What you see in the table are the mean nearest-neighbour distance and Young's modulus of 15 crystals of space group R-3m, calculated with WC using SIESTA 5.4.2.

| crystal | mean nearest-neighbour distance (Å) | Young's modulus (GPa) |
|---|---|---|
| Sr2AsBr | 3.112 | 49 |
| NaSbSe2 | 2.930 | 57 |
| KYS2 | 2.845 | 75 |
| LiSbSe2 | 2.810 | 73 |
| NaYS2 | 2.773 | 78 |
| Hg2SeS | 2.766 | 72 |
| Pb2SO | 2.711 | 91 |
| ZnSnS2 | 2.638 | 78 |
| Sn2SeS3 | 2.620 | 61 |
| Ta2Al3Co | 2.590 | 295 |
| MgPbN2 | 2.324 | 233 |
| MgZrN2 | 2.237 | 322 |
| MgZnO2 | 2.116 | 239 |
| NiO | 2.067 | 202 |
| TiCuO2 | 1.910 | 132 |

In general, a larger mean nearest-neighbour distance comes with a lower Young's modulus in this table, with some exceptions. One pair that breaks the pattern is NaYS2 and Sn2SeS3. The mean nearest-neighbour distance of NaYS2 is 2.773 Å and that of Sn2SeS3 is 2.620 Å, yet the Young's modulus of NaYS2, 78 GPa, is higher than the 61 GPa of Sn2SeS3. If you scan the Young's modulus column, the top value belongs to MgZrN2 with 322 GPa and the bottom value to Sr2AsBr with 49 GPa. For Sn2SeS3 and Ta2Al3Co the mean nearest-neighbour distance is almost equal, 2.620 Å versus 2.590 Å. The Young's modulus is not: 61 GPa versus 295 GPa. For the 3 crystals that contain magnesium, the Young's modulus averages 265 GPa, compared with 105 GPa for the remaining ones.